### The Young's modulus, Poisson's ratio and longitudinal speed of sound of crystals that contain tungsten

None of the values in this table are measured. The Young's modulus, Poisson's ratio and longitudinal speed of sound of these 11 crystals that contain tungsten come from PBE calculations carried out in the unnamed plane-wave code.

| crystal | Young's modulus (GPa) | Poisson's ratio | longitudinal speed of sound (km/s) |
|---|---|---|---|
| WMoN2 (P3m1) | 205 | 0.3776 | 5.92 |
| Ru2W (P-3m1) | 224 | 0.3695 | 5.25 |
| ZnWO3 (C2/m) | 133 | 0.3583 | 5.12 |
| HfWSiC (Pmmm) | 172 | 0.3363 | 4.76 |
| HfAlWC (R3m) | 186 | 0.3138 | 4.84 |
| HfWSiGe (Pmmm) | 183 | 0.3080 | 4.66 |
| HfWSi2 (P-6m2) | 195 | 0.2929 | 4.94 |
| WO3 (P4/nmm) | 216 | 0.2439 | 6.17 |
| CsYWMoO8 (P3m1) | 30 | 0.2401 | 3.02 |
| CrW2O9 (Cmmm) | 265 | 0.2373 | 7.61 |
| HfTi5W2C8 (C2/m) | 481 | 0.2081 | 7.88 |

A higher Young's modulus usually goes with a higher longitudinal speed of sound in this table. This is a tendency, and it has exceptions. A counterexample is HfAlWC, which has a higher Young's modulus than ZnWO3 (186 GPa against 133 GPa) and still a longitudinal speed of sound that is lower (4.84 km/s against 5.12 km/s).